### Table of mean nearest-neighbour distance and work function: films with (11-20) faces

The following table holds 8 films with (11-20) faces together with their mean nearest-neighbour distance and work function, all calculated by me with PBE in GPAW.

| crystal | crystal structure | film | mean nearest-neighbour distance (Å) | work function (eV) |
|---|---|---|---|---|
| Hf(11-20) | hcp | 9.6 Å | 3.04 | 3.18 |
| WN(11-20) | WC type | 5.7 Å | 2.11 | 4.47 |
| In2AgHg(11-20) | – | 7 Å, Ag at the surface | 2.90 | 3.97 |
| MoP(11-20) | WC type | 14.6 Å | 2.44 | 4.57 |
| Li4Mg2GaAu(11-20) | R3m | 11.5 Å | 2.75 | 3.75 |
| GeC(11-20) | R-3m | 6.5 Å | 1.72 | 4.62 |
| ZnAl(11-20) | R-3m | 5.7 Å | 2.66 | 4.29 |
| BaPtSb(11-20) | P-6m2 | 11.5 Å | 2.90 | 3.52 |

Among these crystals, the work function of GeC(11-20) is largest, at 4.62 eV, while that of Hf(11-20) is smallest, at 3.18 eV. Crystals with a larger work function mostly have a smaller mean nearest-neighbour distance. I note an exception in In2AgHg(11-20) and Li4Mg2GaAu(11-20): In2AgHg(11-20) has the larger work function (3.97 eV, against 3.75 eV for Li4Mg2GaAu(11-20)), while its mean nearest-neighbour distance of 2.90 Å is larger than the 2.75 Å of Li4Mg2GaAu(11-20).